### Calculated minimum optical phonon frequency, maximum zone-centre phonon frequency without LO shift, volume per atom and minimum direct gap of crystals that contain caesium

For 11 crystals that contain caesium, the table gives the minimum optical phonon frequency, maximum zone-centre phonon frequency without LO shift, volume per atom and minimum direct gap. These are calculated values, obtained with PBE in SIESTA.

```json
[
  {"crystal": "CsSbF6", "structure": "R-3", "min. optical phonon at Γ (cm⁻¹)": 55.3, "max. phonon at Γ, no LO shift (cm⁻¹)": 565.03, "volume per atom (Å³)": 19.0, "minimum direct gap (eV)": 4.37},
  {"crystal": "CsLiS", "structure": "P6_3/mmc", "min. optical phonon at Γ (cm⁻¹)": 43.8, "max. phonon at Γ, no LO shift (cm⁻¹)": 347.15, "volume per atom (Å³)": 28.5, "minimum direct gap (eV)": 2.36},
  {"crystal": "Cs2RbInF6", "structure": "Fm-3m", "min. optical phonon at Γ (cm⁻¹)": -66.0, "max. phonon at Γ, no LO shift (cm⁻¹)": 461.83, "volume per atom (Å³)": 22.2, "minimum direct gap (eV)": 5.30},
  {"crystal": "Cs2YInBr6", "structure": "Fm-3m", "min. optical phonon at Γ (cm⁻¹)": -31.7, "max. phonon at Γ, no LO shift (cm⁻¹)": 184.47, "volume per atom (Å³)": 41.1, "minimum direct gap (eV)": 2.83},
  {"crystal": "CsGaF4", "structure": "I-4m2", "min. optical phonon at Γ (cm⁻¹)": -31.2, "max. phonon at Γ, no LO shift (cm⁻¹)": 579.18, "volume per atom (Å³)": 21.4, "minimum direct gap (eV)": 5.37},
  {"crystal": "Cs2NaYF6", "structure": "Fm-3m", "min. optical phonon at Γ (cm⁻¹)": 65.0, "max. phonon at Γ, no LO shift (cm⁻¹)": 464.39, "volume per atom (Å³)": 19.1, "minimum direct gap (eV)": 6.96},
  {"crystal": "Cs2RbBiF6", "structure": "Fm-3m", "min. optical phonon at Γ (cm⁻¹)": -80.0, "max. phonon at Γ, no LO shift (cm⁻¹)": 453.38, "volume per atom (Å³)": 24.5, "minimum direct gap (eV)": 4.91},
  {"crystal": "Cs2YCuBr6", "structure": "Fm-3m", "min. optical phonon at Γ (cm⁻¹)": 22.1, "max. phonon at Γ, no LO shift (cm⁻¹)": 184.20, "volume per atom (Å³)": 33.1, "minimum direct gap (eV)": 2.63},
  {"crystal": "Cs2NaBiF6", "structure": "Fm-3m", "min. optical phonon at Γ (cm⁻¹)": -41.2, "max. phonon at Γ, no LO shift (cm⁻¹)": 451.74, "volume per atom (Å³)": 19.8, "minimum direct gap (eV)": 5.14},
  {"crystal": "Cs2RbYF6", "structure": "Fm-3m", "min. optical phonon at Γ (cm⁻¹)": -69.4, "max. phonon at Γ, no LO shift (cm⁻¹)": 472.07, "volume per atom (Å³)": 23.2, "minimum direct gap (eV)": 6.29},
  {"crystal": "CsLaS2", "structure": "R-3m", "min. optical phonon at Γ (cm⁻¹)": 54.4, "max. phonon at Γ, no LO shift (cm⁻¹)": 234.87, "volume per atom (Å³)": 33.2, "minimum direct gap (eV)": 2.63}
]
```

The minimum direct gap spans a range from 2.36 eV for CsLiS up to 6.96 eV for Cs2NaYF6, which mark the smallest and largest values in the set. Looking down the table, you will see that a higher maximum zone-centre phonon frequency without LO shift mostly comes with a larger minimum direct gap, although not in every case.

Compare Cs2RbInF6 with CsSbF6. The minimum direct gap is 5.30 eV for Cs2RbInF6 and 4.37 eV for CsSbF6, so Cs2RbInF6 has the larger minimum direct gap. Even so, its maximum zone-centre phonon frequency without LO shift is lower: 461.83 cm⁻¹ against 565.03 cm⁻¹. If you separate out the 7 crystals that contain fluorine, their mean minimum direct gap comes to 5.48 eV. The remaining crystals have a mean of 2.61 eV. Negative values in this phonon table are how imaginary frequencies are listed. If one appears, the crystal is not stable in the structure given here.